Here are 16 films with (11-20) faces with their band gap and surface energy. Every value comes from a PBE calculation in VASP.

| crystal | crystal structure | film | band gap (eV) | surface energy (J/m²) |
|---|---|---|---|---|
| Cs2O(11-20) | R-3m | 4.3 Å | 0.7 | 0.084 |
| LiInTe2(11-20) | P3m1 | 4.6 Å | 2.1 | 0.168 |
| InCuSeS(11-20) | P3m1 | 6.0 Å | 0.4 | 0.261 |
| Rb2PdC2(11-20) | P-3m1 | 8.2 Å | 0.7 | 0.320 |
| Cd2SeS(11-20) | R3m | 6.4 Å | 1.6 | 0.321 |
| Al2BiAs(11-20) | R3m | 4.3 Å | 1.6 | 0.354 |
| CrTe(11-20) | NiAs type | 8.3 Å | 0.0 | 0.451 |
| ZnPtSn2(11-20) | P-3m1 | 8.8 Å | 0.0 | 0.730 |
| GaAlP2(11-20) | R3m | 11.7 Å | 1.2 | 0.828 |
| CaGa2P2(11-20) | P6_3/mmc | 5.8 Å | 0.0 | 0.883 |
| SrGa2H2(11-20) | P-3m1 | 8.9 Å | 0.0 | 0.925 |
| TaSiC2(11-20) | P6_3mc | 8.0 Å | 0.0 | 1.793 |
| ZrC(11-20) | R3m | 9.9 Å | 0.0 | 2.054 |
| ScVC2(11-20) | R-3m | 6.1 Å | 0.0 | 2.280 |
| Ir(11-20) | hcp | 6.9 Å | 0.0 | 2.776 |
| ScNbC2(11-20) | R-3m | 9.6 Å | 0.0 | 2.842 |

On the whole, the crystals with a higher surface energy are the ones with a smaller band gap. Compare Cd2SeS(11-20) and Cs2O(11-20). The surface energy of Cd2SeS(11-20) is higher (0.321 J/m² against 0.084 J/m²), but its band gap is larger (1.6 eV against 0.7 eV). Al2BiAs(11-20) and InCuSeS(11-20) likewise go against the tendency. Although Al2BiAs(11-20) has a higher surface energy than InCuSeS(11-20) (0.354 J/m² and 0.261 J/m²), the band gap of Al2BiAs(11-20) is larger (1.6 eV and 0.4 eV). The surface energy spans from Cs2O(11-20), at 0.084 J/m², to ScNbC2(11-20), at 2.842 J/m². Split the table: the 5 crystals that contain carbon average 1.858 J/m² in surface energy, the remaining ones 0.707 J/m².